Here 14 crystals of space group R-3c are set out with their formation energy and band gap. None of these figures is measured: each was computed with PBE in GPAW.

| crystal | formation energy (eV/atom) | band gap (eV) |
|---|---|---|
| RuH3 | 0.379 | 0.000 |
| CrAl5 | -0.097 | 0.000 |
| TaAl5 | -0.195 | 0.000 |
| CuBiO3 | -0.700 | 0.000 |
| TlFeO3 | -0.857 | 0.000 |
| ZrCdS3 | -1.070 | 1.071 |
| LaGaSe3 | -1.113 | 0.000 |
| Fe2O3 | -1.141 | 0.000 |
| Bi2O3 | -1.156 | 2.208 |
| AlInO3 | -2.155 | 2.027 |
| Sr3CaPtO6 | -2.295 | 2.301 |
| ScBO3 | -3.014 | 4.181 |
| YAlO3 | -3.264 | 5.048 |
| ScF3 | -3.971 | 5.895 |

Crystals with a higher formation energy tend, on the whole, to have a smaller band gap. This does not hold for every pair. Although the formation energy of ZrCdS3 (-1.070 eV/atom) is higher than that of Fe2O3 (-1.141 eV/atom), the band gap of ZrCdS3 is larger: 1.071 eV against 0.000 eV. Of all the crystals listed, RuH3 has the highest formation energy (0.379 eV/atom) and ScF3 the lowest (-3.971 eV/atom).

With PBE, the calculated band gaps are generally smaller than measured ones.